What you see in the table are the density of states near the Fermi level and work function of 19 films with (110) faces, calculated with LDA using GPAW. The crystal structures were relaxed beforehand with PBE, and these calculations start from those structures.

```
crystal,crystal structure,film,DOS within 0.2 eV of the Fermi level (states/eV per atom),work function (eV)
CuAu(110),P4/mmm,4.0 Å,0.3,5.397
Ir(110),fcc,5.5 Å,1.8,5.372
MgHgS2(110),P4/mmm,16.3 Å,0.2,5.152
AlCo(110),CsCl type,14.1 Å,0.5,5.115
AlGaCo2(110),P4/mmm,10.1 Å,0.7,5.091
CdTe(110),rock salt,6.4 Å,0.5,5.084
Ga2SbN(110),–,"9 Å, N at the surface",0.6,5.072
Al2CoRu(110),Heusler,6.2 Å,1.1,5.001
Ta(110),bcc,7.0 Å,1.4,4.981
Al3Rh(110),P4/mmm,8.1 Å,0.6,4.718
TiSi(110),–,"7 Å, Si at the surface",1.0,4.667
Sn(110),I4_1/amd,8.4 Å,0.7,4.596
VB(110),rock salt,10.6 Å,0.7,4.534
FeCu3(110),P4/mmm,5.4 Å,0.8,4.503
ScP(110),rock salt,11.3 Å,0.2,4.448
HfGa2Co3(110),–,"12 Å, Hf at the surface",0.6,4.383
TiC(110),rock salt,12.3 Å,0.4,4.247
HfN(110),rock salt,14.5 Å,0.4,3.894
Co(110),fcc,6.2 Å,1.3,3.878
```

If you look for a relation between the density of states near the Fermi level and the work function here, you won't find a clear one.